Results of a calculation of band gap, volume per atom and reflectance at 589 nm for crystals that contain phosphorus

The following table gives calculated values of band gap, volume per atom and reflectance at 589 nm for 9 crystals that contain phosphorus. The calculations were carried out in VASP at the PBEsol level.

```
crystal,structure,band gap (eV),volume per atom (Å³),reflectance at 589 nm (%)
Si2PN3,P2_1,1.81,10.66,28
Ge2PN3,P2_1,0.68,11.96,37
Al3B3SbP2N3,P31m,0.51,12.29,30
Mo3P2,P4/mbm,0.00,13.81,66
Al7InP8,P-3m1,0.00,16.53,55
Ca2Cu2AsP,P-6m2,0.00,18.66,51
MgP4,P2_1/c,0.36,19.30,37
Ba2Cu2AsP,P-6m2,0.00,23.35,41
Ba3P2S8,P-3m1,1.76,24.57,22
```

The calculated reflectance at 589 nm reaches its largest value for Mo3P2, namely 66 %, and its smallest for Ba3P2S8, namely 22 %. A general tendency emerges from the data, in that a lower reflectance at 589 nm is usually found in crystals with a larger band gap.

Not all crystals follow the trend, as Si2PN3 and Ba3P2S8 show. The band gap is larger for Si2PN3 (1.81 eV versus 1.76 eV), but the reflectance at 589 nm of Si2PN3, 28 %, is higher than that of Ba3P2S8, 22 %. Splitting the table into the 3 crystals that contain nitrogen and the rest, we obtain mean reflectance at 589 nm values of 32 % and 45 %, respectively.